The Debye temperature and mean nearest-neighbour distance given here for 6 elemental crystals came from PET-OMAD-S calculations run in UPET.

```
crystal  structure  elastic Debye temperature (K)  mean nearest-neighbour distance (Å)
Ba             hcp                           89.8                                4.352
Pb             hcp                           88.1                                3.474
Sc             fcc                          319.0                                3.218
Te          P3_121                          208.4                                2.945
Tc             fcc                          403.9                                2.710
Be             fcc                         1268.6                                2.238
```

Where the Debye temperature was higher, the mean nearest-neighbour distance was mostly smaller. An example that did not follow was Ba against Pb. The Debye temperature was 89.8 K for Ba and 88.1 K for Pb, yet the mean nearest-neighbour distance of Ba (4.352 Å) was larger than that of Pb (3.474 Å).